### Point defects in crystals that contain oxygen: maximum atomic spin moment and gap between filled and empty levels

For 10 point defects in crystals that contain oxygen, we collect here the maximum atomic spin moment and gap between filled and empty levels as obtained from optB88-vdW calculations carried out in VASP. The geometries were taken from an earlier relaxation with r2SCAN.

| crystal | crystal structure | defect | max. spin moment of an atom (μB) | gap between filled and empty levels (eV) |
|---|---|---|---|---|
| Na2PHO4 | P2_1 | Cl-doped, cell of 32 atoms | 0.256 | 0.70 |
| Ga3InO6 | Cm | P-doped, cell of 30 atoms | 0.344 | 0.69 |
| YTaO4 | P2/c | Y vacancy, cell of 23 atoms | 0.441 | 0.31 |
| MgMnTeO6 | P312 | Te interstitial, cell of 28 atoms | 2.388 | 0.13 |
| Sc2AlGaO6 | Cm | 25% Mg | 0.469 | 0.11 |
| ZnO | rock salt | Zn vacancy, cell of 31 atoms | 0.109 | 0.00 |
| BaGeB2O6 | R-3 | Ga-doped, cell of 70 atoms | 0.067 | 0.00 |
| ScNbO4 | P2/c | Sn-doped, cell of 48 atoms | 0.182 | 0.00 |
| LaNbO4 | I4_1/a | Hf-doped, cell of 48 atoms | 0.095 | 0.00 |
| LaAsO4 | I4_1/a | Sn-doped, cell of 24 atoms | 0.111 | 0.00 |

In most cases, a crystal with a larger maximum atomic spin moment than another also has a larger gap between filled and empty levels. An example of an exception is provided by the Te interstitial in MgMnTeO6 and Cl-doped Na2PHO4. The maximum atomic spin moment is larger for the Te interstitial in MgMnTeO6 (2.388 μB) than for Cl-doped Na2PHO4 (0.256 μB), but the gap between filled and empty levels is smaller for the Te interstitial in MgMnTeO6, at 0.13 eV against 0.70 eV.